We calculated the bulk modulus, shear modulus and elastic constant C33 of 9 crystals of two elements with PET-OMAD-S, using UPET 0.3.1. The results are summarized in the table.

```json
[
  {"crystal": "NbC", "structure": "WC type", "bulk modulus (GPa)": 260.59, "shear modulus (GPa)": 111.32, "C33 (GPa)": 602.83},
  {"crystal": "Ta2C", "structure": "CdI2 type", "bulk modulus (GPa)": 232.28, "shear modulus (GPa)": 109.95, "C33 (GPa)": 417.96},
  {"crystal": "TiAu", "structure": "P4/nmm", "bulk modulus (GPa)": 149.59, "shear modulus (GPa)": 68.87, "C33 (GPa)": 219.91},
  {"crystal": "HfPt2", "structure": "I4/mmm", "bulk modulus (GPa)": 202.83, "shear modulus (GPa)": 57.85, "C33 (GPa)": 304.89},
  {"crystal": "YGa2", "structure": "P6/mmm", "bulk modulus (GPa)": 73.02, "shear modulus (GPa)": 54.07, "C33 (GPa)": 101.15},
  {"crystal": "Hf2Au", "structure": "I4/mmm", "bulk modulus (GPa)": 130.69, "shear modulus (GPa)": 42.28, "C33 (GPa)": 157.95},
  {"crystal": "PtS", "structure": "P4_2/mmc", "bulk modulus (GPa)": 135.20, "shear modulus (GPa)": 29.25, "C33 (GPa)": 290.97},
  {"crystal": "InF3", "structure": "R-3c", "bulk modulus (GPa)": 18.36, "shear modulus (GPa)": 20.27, "C33 (GPa)": 58.75},
  {"crystal": "Nb2S5", "structure": "I4/mmm", "bulk modulus (GPa)": 57.41, "shear modulus (GPa)": 17.87, "C33 (GPa)": 50.73}
]
```

- As a rule, the elastic constant C33 is higher where the bulk modulus is higher, though the trend is not strict.
- Compare TiAu with PtS: the bulk modulus is 149.59 GPa for TiAu and 135.20 GPa for PtS, so TiAu has the higher bulk modulus. Its elastic constant C33, however, is lower, 219.91 GPa against 290.97 GPa.
- The bulk modulus is highest for NbC and lowest for InF3, with values of 260.59 GPa and 18.36 GPa.